For 14 crystals of space group P-3m1 that contain oxygen we calculated the band gaps with PBE, using VASP. The results are collected in the table below. Before these calculations, all structures had been relaxed with PBEsol. The mean atomic mass follows from the formula, so it does not depend on the method used.

| crystal | mean atomic mass (u) | band gap (eV) |
|---|---|---|
| Ba2ReGeO6 | 63 | 0.000 |
| Ti4In2CO | 56 | 0.000 |
| Ti4In2NO | 56 | 0.000 |
| Mg6SeSO4 | 27 | 0.000 |
| Mn2NiO3 | 36 | 0.000 |
| Ti4In2BO | 56 | 0.000 |
| SiCO4 | 17 | 1.967 |
| Al2GaInO6 | 33 | 2.744 |
| Sc2O3 | 28 | 3.483 |
| ZrTiO4 | 34 | 3.520 |
| BaSr2Hf3O9 | 66 | 3.712 |
| La2O3 | 65 | 3.876 |
| LaYO3 | 55 | 3.972 |
| ZrSiO4 | 31 | 3.979 |

With almost equal band gap, 3.972 eV for LaYO3 and 3.979 eV for ZrSiO4, the two crystals still differ clearly in mean atomic mass, at 55 u and 31 u. There is no clear connection here between band gap and mean atomic mass. For the 4 crystals that contain indium, the mean band gap comes to 0.686 eV. For all others it comes to 2.451 eV.